The following table covers 6 crystals of space group Amm2 that contain germanium. The effective hole mass, volume per atom and band gap given there were calculated in VASP 6.6.1 with r2SCAN.

| crystal | hole mass (mₑ) | volume per atom (Å³) | band gap (eV) |
|---|---|---|---|
| GeSnO3 | 1.48 | 13.29 | 1.9 |
| HfTiGe2O6 | 0.75 | 13.03 | 2.7 |
| Li8GeSnO8 | 1.57 | 9.96 | 3.9 |
| ZrSiGe2O6 | 0.87 | 12.74 | 3.0 |
| Si15Ge | 0.21 | 20.26 | 0.8 |
| TiGeO3 | 0.70 | 12.17 | 2.2 |

Crystals with a larger volume per atom tend, on the whole, to have a smaller band gap. This does not hold for HfTiGe2O6 and TiGeO3. The volume per atom of HfTiGe2O6 is larger, at 13.03 Å³ against 12.17 Å³, but its band gap is larger, at 2.7 eV against 2.2 eV. The largest band gap belongs to Li8GeSnO8 (3.9 eV), and the smallest band gap to Si15Ge (0.8 eV). The calculations do not establish that all of these crystals can be made. Some of them have so far been described only on paper.